Crystals that contain silver: elastic constant C44 and elastic constant C12

The table gives calculated values of the elastic constant C44 and elastic constant C12 for 16 crystals that contain silver. The calculations were done in UPET 0.3.1 with PET-OMat-S.

\begin{tabular}{lrrr}
\hline
crystal & structure & C44 (GPa) & C12 (GPa) \\
\hline
Ni3Ag & Fm-3m & 88.3 & 173.0 \\
NbCo2Ag & Heusler & 92.6 & 170.9 \\
Al5AgWMo & P4/mmm & 85.9 & 130.7 \\
NiCu2Ag & I-4m2 & 68.0 & 128.5 \\
CuAgAu2 & Heusler & 39.3 & 127.5 \\
CuAgPt & P3m1 & 38.2 & 114.8 \\
TiAgGe & I4/mmm & 37.3 & 113.7 \\
CuAg2Sn & Heusler & 31.0 & 87.2 \\
AlAg & NiAs type & 30.1 & 77.1 \\
Al7Ag & P-6m2 & 3.5 & 71.6 \\
AgGaS2 & I-42d & 26.1 & 53.3 \\
NiAgSn2 & P-3m1 & 32.8 & 51.1 \\
Ag4TeS5 & I4/m & 18.1 & 40.4 \\
SrAl2Ag & P4/mmm & 39.5 & 36.5 \\
Ca3Ag3Sb2P & P-6 & 32.9 & 29.1 \\
In3AgAs2Te2 & P-4m2 & 24.2 & 21.8 \\
\hline
\end{tabular}

On the whole, the elastic constant C44 tends to be higher where the elastic constant C12 is higher. CuAg2Sn departs from this tendency: its elastic constant C12 is higher than that of SrAl2Ag (87.2 GPa against 36.5 GPa), yet its elastic constant C44 is lower (31.0 GPa against 39.5 GPa). Looking at the elastic constant C12, the two ends of the range are Ni3Ag with 173.0 GPa and In3AgAs2Te2 with 21.8 GPa.